This table collects 11 crystals that contain ruthenium. Their density, maximum zone-centre phonon frequency without LO shift and formation energy were calculated with UPET 0.3.1 at the PET-OMat-S level.

```
crystal	structure	density (g/cm³)	max. phonon at Γ, no LO shift (cm⁻¹)	formation energy (eV/atom)
HfCoNiRu	F-43m	11.645	166.2	-0.1300
NiPt2Ru	Heusler	15.814	175.2	0.2207
TaCoPtRu	P4mm	15.174	186.0	-0.1667
CoRu4	R-3m	11.556	231.5	0.1616
RuGe	P2_13	9.863	287.3	-0.2500
TiTaCo2Ru2	Imm2	10.901	338.2	-0.1938
Al2CoRu	Heusler	7.024	339.6	-0.6312
TaCo2Ru2Mo	Imm2	11.954	346.0	0.0011
YRu2Si2	I4/mmm	6.896	390.5	-0.8988
Mn2PtRuP2	Pmn2_1	9.534	440.8	-0.4593
Hf3RuN2	Cc	12.956	575.5	-0.9974
```

There is a general trend in the table for the formation energy to be lower where the maximum zone-centre phonon frequency without LO shift is higher. An example that goes the other way: the maximum zone-centre phonon frequency without LO shift of TaCo2Ru2Mo (346.0 cm⁻¹) is higher than that of RuGe (287.3 cm⁻¹), and still TaCo2Ru2Mo has a higher formation energy, 0.0011 eV/atom compared with -0.2500 eV/atom. Although Al2CoRu and TaCo2Ru2Mo match closely in maximum zone-centre phonon frequency without LO shift, at 339.6 cm⁻¹ and 346.0 cm⁻¹, they differ clearly in formation energy, at -0.6312 eV/atom and 0.0011 eV/atom.